The table holds calculated band gaps. It covers 16 crystals that contain oxygen. The method is PBE, and the program is CP2K 2026.2. Geometries were taken from an LDA relaxation done beforehand. The column of mean atomic mass comes from the chemical formula alone.

```
crystal             mean atomic mass (u)  band gap (eV)
NbIrRu2O8 (Cmm2)                    51.3          0.000
ZrHf2TiO8 (P-42m)                   52.0          3.476
MgSiO3 (Pbcn)                       20.1          4.876
LiTaO3 (P4/mbm)                     47.2          2.493
Sr2TiSnO6 (Fm-3m)                   43.8          3.298
LuYTa2O8 (C2)                       62.8          3.995
ScAlO3 (R3c)                        24.0          4.827
Sr2ZrHfO6 (Amm2)                    54.1          3.759
TaInGe2O6 (Fm-3m)                   53.7          1.596
Cu2SeO (C2)                         55.5          0.000
VRuO4 (P2_1/c)                      36.0          0.000
Ca2TiMnO6 (P4/mmm)                  27.9          0.000
HfGeO4 (Cmmm)                       52.5          1.807
Ru2SnPbO6 (P4/mmm)                  62.4          0.000
Sr2HfPbO6 (I4/m)                    65.7          2.811
MgZnO2 (R-3m)                       30.4          2.817
```

NbIrRu2O8 and ZrHf2TiO8 are close in mean atomic mass (51.3 u and 52.0 u). They are far apart in band gap (0.000 eV and 3.476 eV). Sorting by mean atomic mass gives no clear order in band gap. For the 3 crystals that contain ruthenium, the band gap averages 0.000 eV. For all others it averages 2.750 eV.